Calculated longitudinal speed of sound, Poisson's ratio, Debye temperature and elastic constant C13 for crystals that contain hafnium

This entry collects the longitudinal speed of sound, Poisson's ratio, Debye temperature and elastic constant C13 of 12 crystals that contain hafnium. All values come from PET-OMat-S calculations run in UPET 0.3.1.

| crystal | structure | longitudinal speed of sound (km/s) | Poisson's ratio | elastic Debye temperature (K) | C13 (GPa) |
|---|---|---|---|---|---|
| BaHfAl2O6 | P4/mmm | 6.86 | 0.2463 | 597 | 108.5 |
| Sr2HfCrO6 | P4/mmm | 6.62 | 0.2542 | 534 | 78.8 |
| ZrHf | WC type | 4.06 | 0.2883 | 259 | 60.2 |
| BaHfMn2O6 | R3 | 5.22 | 0.2896 | 402 | 63.7 |
| HfGe5Pb4 | I-4 | 2.80 | 0.3706 | 133 | 34.5 |
| HfVSiC | R3m | 5.33 | 0.3525 | 357 | 125.5 |
| HfSi5SnC5 | P3m1 | 7.77 | 0.1857 | 671 | 28.2 |
| Zr5HfO6 | P-6 | 6.22 | 0.2041 | 533 | 123.7 |
| ZrHfTiN3 | I4mm | 7.00 | 0.2659 | 584 | 127.7 |
| Zr3HfN4 | P4/mmm | 6.86 | 0.2707 | 557 | 113.2 |
| Hf2TaSi2 | P4/mbm | 5.18 | 0.2379 | 388 | 107.2 |
| ZrHfC2 | P4/mmm | 6.82 | 0.2149 | 579 | 107.8 |

There is a broad tendency for the Debye temperature to move opposite to the Poisson's ratio, so that a higher Poisson's ratio mostly comes with a lower Debye temperature. Among the crystals that break the pattern are ZrHfTiN3 and Zr5HfO6, where a higher Poisson's ratio for ZrHfTiN3 (0.2659 against 0.2041) goes with a higher Debye temperature (584 K against 533 K). Another departure from the trend appears with Zr3HfN4 and Hf2TaSi2. Although the Poisson's ratio of Zr3HfN4 is higher (0.2707 compared with 0.2379 for Hf2TaSi2), its Debye temperature (557 K) is higher than that of Hf2TaSi2 (388 K). The Poisson's ratio ranges from 0.1857 for HfSi5SnC5 to 0.3706 for HfGe5Pb4.